## Calculated Fermi velocity, density of states near the Fermi level, net spin moment per atom and degree of spin polarisation near the Fermi level of crystals of space group R-3m that contain cobalt

This table brings together 10 crystals of space group R-3m that contain cobalt and reports their Fermi velocity, density of states near the Fermi level, net spin moment per atom and degree of spin polarisation near the Fermi level, which we compute with PBE in FLEUR MaX-R8.1. We take the geometries from an earlier relaxation with PBEsol.

<table>
<tr><th>crystal</th><th>mean Fermi velocity (×10⁵ m/s)</th><th>DOS within 0.2 eV of the Fermi level (states/eV per atom)</th><th>net moment per atom (μB)</th><th>degree of spin polarisation (%)</th></tr>
<tr><td>Al3Co</td><td>5.10</td><td>0.5</td><td>0.125</td><td>20.9</td></tr>
<tr><td>CoCu3</td><td>4.50</td><td>0.6</td><td>0.367</td><td>47.1</td></tr>
<tr><td>CoRu</td><td>4.08</td><td>1.4</td><td>0.444</td><td>8.9</td></tr>
<tr><td>CoPt</td><td>4.08</td><td>1.0</td><td>1.053</td><td>63.6</td></tr>
<tr><td>GaCo</td><td>3.83</td><td>0.7</td><td>0.365</td><td>43.2</td></tr>
<tr><td>CoCu</td><td>3.57</td><td>0.9</td><td>0.781</td><td>63.0</td></tr>
<tr><td>CoGe</td><td>3.41</td><td>0.8</td><td>0.071</td><td>14.1</td></tr>
<tr><td>InCo</td><td>3.38</td><td>0.9</td><td>0.406</td><td>56.9</td></tr>
<tr><td>Fe2CoNi</td><td>2.41</td><td>1.3</td><td>1.723</td><td>39.2</td></tr>
<tr><td>AlCo2Rh</td><td>2.30</td><td>1.3</td><td>0.569</td><td>18.6</td></tr>
</table>

CoGe has the smallest net spin moment per atom of the set and Fe2CoNi the largest, with 0.071 μB and 1.723 μB. As a rule, the crystals with the larger net spin moment per atom also show the higher density of states near the Fermi level. CoPt and CoRu run against this trend: CoPt has the larger net spin moment per atom (1.053 μB against 0.444 μB), yet its density of states near the Fermi level is lower, 1.0 states/eV per atom against 1.4 states/eV per atom.